Maximum atomic spin moment and maximum gap near the Fermi level of point defects in crystals that contain germanium

Listed here are 11 point defects in crystals that contain germanium together with their maximum atomic spin moment and maximum gap near the Fermi level. The values were computed with PBEsol in VASP 6.6.1.

| crystal | crystal structure | defect | max. spin moment of an atom (μB) | max. gap near the Fermi level (eV) |
|---|---|---|---|---|
| SiGeO4 | C2 | Al-doped, cell of 36 atoms | 0.186 | 3.8 |
| In2SiGeO7 | Cm | In vacancy, cell of 32 atoms | 0.469 | 2.1 |
| TiNi4GeO8 | F-43m | 3.12% N | 1.514 | 0.4 |
| Ge3N4 | P6_3/m | 12.5% C | 0.368 | 0.9 |
| Mg2SiGeN4 | I-4 | Mg vacancy (site 2 of 2), cell of 39 atoms | 0.266 | 2.7 |
| Ti3GeO8 | C222 | 12.5% N | 0.453 | 1.3 |
| Si2GeO6 | C2 | 25% Al | 0.219 | 4.2 |
| TiSiGe2N4O2 | P1 | 12.5% C | 0.355 | 1.5 |
| Zr3Ge3N8 | C2 | Ga-doped, cell of 28 atoms | 0.116 | 1.6 |
| Ge2SiN4 | R3m | Cr-doped, cell of 28 atoms | 1.807 | 0.3 |
| SiGeSn2O8 | Cmm2 | Sn vacancy (site 2 of 2), cell of 23 atoms | 0.526 | 1.4 |

Of all entries, Cr-doped Ge2SiN4 has the largest maximum atomic spin moment (1.807 μB) and Ga-doped Zr3Ge3N8 the smallest (0.116 μB). As a tendency, the crystals whose maximum gap near the Fermi level is larger show a smaller maximum atomic spin moment. The In vacancy in In2SiGeO7 and Ge3N4 with 12.5% C do not follow the tendency. The maximum gap near the Fermi level is 2.1 eV for the In vacancy in In2SiGeO7 and 0.9 eV for Ge3N4 with 12.5% C, so larger for the In vacancy in In2SiGeO7, while the maximum atomic spin moment of the In vacancy in In2SiGeO7 (0.469 μB) is larger than that of Ge3N4 with 12.5% C (0.368 μB).